**Crystals that contain oxygen: calculated electronic permittivity and formation energy**

We calculated the electronic permittivity and formation energy of 16 crystals that contain oxygen with PBEsol, using VASP 6.6.1, and the results are collected in the table. Unlike the other columns, the mean atomic mass needs no calculation beyond the chemical formula.

```
crystal            electronic relative permittivity  mean atomic mass (u)  formation energy (eV/atom)
Ti3SnO8 (Immm)                                6.818                    33                     -2.7738
Ge2PNO (Cc)                                   6.622                    41                     -0.4387
Al2GaAg3O6 (C2/m)                             6.041                    45                     -1.8130
LiTaO3 (R-3c)                                 5.475                    47                     -2.7776
TaAlO4 (P-4m2)                                5.427                    45                     -2.8370
Y2SO2 (P-3m1)                                 5.234                    48                     -3.3187
YScO3 (P3m1)                                  4.830                    36                     -3.5819
ScGaIn2O6 (R3)                                4.765                    44                     -2.2014
NaLu2AgO4 (I-4m2)                             4.732                    68                     -2.6351
CuCNO (P6_3mc)                                4.267                    26                     -0.1153
Ba2LaTaO6 (Pmm2)                              4.215                    69                     -3.0729
ZrHfSi2O8 (P2)                                4.058                    38                     -3.0178
Hf2SiGeO8 (P-4m2)                             4.046                    49                     -2.8160
TiSn3O8 (P3m1)                                2.608                    44                     -1.7108
NaClO3 (P2_1/m)                               2.465                    21                     -0.7698
GeO2 (P6_3/mmc)                               2.380                    35                     -1.5748
```

We see no systematic link between the formation energy and the electronic permittivity among these crystals.